In the table that follows, 18 crystals that contain germanium are listed together with their elastic constant C44, elastic constant C12 and shear modulus, as calculated with MACE-MPA-0 in MACE.

```
crystal,C44 (GPa),C12 (GPa),shear modulus (GPa)
Ca2SiGeO6 (Fm-3m),178,115.7,137.87
GeC (rock salt),125,123.1,98.15
HfNiGe (half-Heusler),83,109.3,74.26
Ti2Pt2SiGe (R3m),54,131.6,57.37
Si14GeC (P-42m),60,57.1,43.22
Ni2GeP (P-6m2),74,125.3,43.08
Pt4SiGe3 (I4mm),27,116.2,42.00
MgGeSn2O6 (R3),42,133.6,41.82
Co3PtGeS2 (R-3m),59,82.1,36.60
Ge7Pb (P3m1),25,42.4,29.16
In2CdGeO6 (P-6m2),35,152.1,27.47
Ge3PbTeSe3 (P4/mmm),15,10.0,27.16
Ba3GeSe4 (Pm-3m),15,16.8,22.45
Ge4Te3S (R3m),20,20.7,15.61
GeSe (R3m),16,24.9,14.94
GePbC (P3m1),3,41.7,10.96
GePb (zinc blende),14,25.0,10.88
GeSn4 (R-3m),10,29.4,10.41
```

Crystals with a higher shear modulus tend to have a higher elastic constant C44 as well. Comparison of Ti2Pt2SiGe with Ni2GeP shows a departure from this pattern. The shear modulus of Ti2Pt2SiGe is higher (57.37 GPa compared with 43.08 GPa), whereas its elastic constant C44 is lower (54 GPa compared with 74 GPa).

Another deviation is observed for Pt4SiGe3 and Co3PtGeS2. Of the two, the higher shear modulus belongs to Pt4SiGe3, at 42.00 GPa against 36.60 GPa, whereas the elastic constant C44 of Pt4SiGe3 is lower, at 27 GPa against 59 GPa. At one end of the range lies Ca2SiGeO6, with a shear modulus of 137.87 GPa, and at the other end lies GeSn4, with a shear modulus of 10.41 GPa. When the 4 crystals that contain silicon are taken separately, their shear moduli average 70.11 GPa. The other crystals average 33.07 GPa.